# Films that contain gallium: computed mean nearest-neighbour distance, ionisation energy and minimum direct gap

Calculations with PBEsol in VASP 6.6.1 were carried out for 9 films that contain gallium, and the resulting mean nearest-neighbour distance, ionisation energy and minimum direct gap are collected in the table.

| crystal | crystal structure | film | mean nearest-neighbour distance (Å) | ionisation energy (eV) | minimum direct gap (eV) |
|---|---|---|---|---|---|
| Al2GaN3(11-20) | P3m1 | 6.2 Å | 1.836 | 5.784 | 2.157 |
| AlGa4P5(11-20) | R3m | 3.8 Å | 2.285 | 5.663 | 2.022 |
| AlGaCu2O4(10-10) | P-3m1 | 5.0 Å | 1.850 | 5.023 | 1.778 |
| GaP(110) | – | 8 Å, P at the surface | 2.330 | 5.357 | 1.712 |
| AlGa3InP5(11-20) | R3m | 7.8 Å | 2.351 | 5.415 | 1.555 |
| ScGaIn2N4(11-20) | – | 7 Å, Ga at the surface | 1.970 | 5.741 | 1.365 |
| GaInCu2O4(11-20) | P-3m1 | 6.3 Å | 1.866 | 4.907 | 0.572 |
| Ga3AsP2(11-20) | P3m1 | 5.8 Å | 2.355 | 5.258 | 0.556 |
| Ga2InN3(10-10) | – | 8 Å, In at the surface | 1.942 | 4.808 | 0.289 |

- Ionisation energy and minimum direct gap follow each other loosely: the crystals with a higher ionisation energy are mostly those with a larger minimum direct gap.
- A counterexample is given by ScGaIn2N4(11-20) and AlGaCu2O4(10-10). Although ScGaIn2N4(11-20) has the higher ionisation energy (5.741 eV against 5.023 eV), a smaller minimum direct gap is obtained for it (1.365 eV against 1.778 eV).
- The highest ionisation energy in the table is found for Al2GaN3(11-20) (5.784 eV), and the lowest ionisation energy for Ga2InN3(10-10) (4.808 eV).